Point defects in crystals that contain aluminium and their maximum atomic spin moment and maximum gap near the Fermi level

Table entries give the maximum atomic spin moment and maximum gap near the Fermi level for 11 point defects in crystals that contain aluminium. These values come from PBE+D3(BJ) calculations carried out in GPAW 26.7.0. The crystal structures had been relaxed with PBEsol before these calculations.

```
crystal	crystal structure	defect	max. spin moment of an atom (μB)	max. gap near the Fermi level (eV)
InAlN2	Cm	Si-doped, +1% biaxial strain in the (10-10) plane, cell of 32 atoms	0.170	0.5
AlInP2	R3m	P vacancy (next to 3 Al and 1 In), cell of 27 atoms	0.050	0.9
AlGaO3	C2/m	Pb-doped, cell of 30 atoms	0.221	1.6
ZnAlGaO4	Imma	Ag-doped, cell of 28 atoms	0.399	2.0
AlCuCl4	P-42c	Hg-doped, cell of 24 atoms	0.181	2.2
GaAlN2	P3m1	Al vacancy, cell of 35 atoms	0.241	2.2
LiAl10CuO16	P2/m	Zn-doped, cell of 28 atoms	0.622	2.4
Al3GaB2N6	P31m	B vacancy, cell of 35 atoms	0.237	2.7
AlN	wurtzite	N vacancy, cell of 35 atoms	0.051	2.7
Al3InO6	R3	Cd-doped, cell of 40 atoms	0.085	3.3
Al3GaO6	R3	Al vacancy (site 3 of 3), cell of 39 atoms	0.248	4.6
```

The maximum atomic spin moment does not follow the maximum gap near the Fermi level in any evident way. The mean maximum atomic spin moment is 0.102 μB for the 3 crystals that contain indium. It is 0.275 μB for all other crystals in the table.